### Table of longitudinal speed of sound, volume per atom and transverse speed of sound for crystals that contain cadmium

For 10 crystals that contain cadmium, the longitudinal speed of sound, volume per atom and transverse speed of sound were calculated with PET-OMAD-S, using UPET 0.3.1. The table collects the results.

```
crystal           structure  longitudinal speed of sound (km/s)  volume per atom (Å³)  transverse speed of sound (km/s)
CdPt2           cubic Laves                               3.895                 17.15                             1.703
Mg3CdSeS3               R3m                               4.876                 23.90                             2.217
Y2CdS4                I-42d                               4.231                 23.51                             2.461
BeCd2Se3               P3m1                               3.868                 24.22                             1.856
GaCd3Pt2              Pn-3m                               3.256                 20.36                             1.028
CdHg2Se2S            Cmc2_1                               3.167                 27.36                             1.392
CdCu2SnSe4             Aem2                               3.681                 24.15                             1.679
ZnCd3SeS3               R3m                               4.182                 24.04                             1.993
Cd3Pb9Te6Se4S2         C2/m                               3.019                 28.74                             1.558
CdHgTeS                 R3m                               3.077                 29.49                             1.383
```

The transverse speed of sound ranges from 1.028 km/s for GaCd3Pt2 to 2.461 km/s for Y2CdS4. There is a tendency for the longitudinal speed of sound to be higher in crystals whose transverse speed of sound is higher. Cd3Pb9Te6Se4S2 and GaCd3Pt2 go against the tendency. With 1.558 km/s against 1.028 km/s, the transverse speed of sound of Cd3Pb9Te6Se4S2 is higher, while its longitudinal speed of sound, 3.019 km/s, is lower than that of GaCd3Pt2, 3.256 km/s.

Whether every crystal here can actually be made is not answered by these calculations. Some are known only on paper.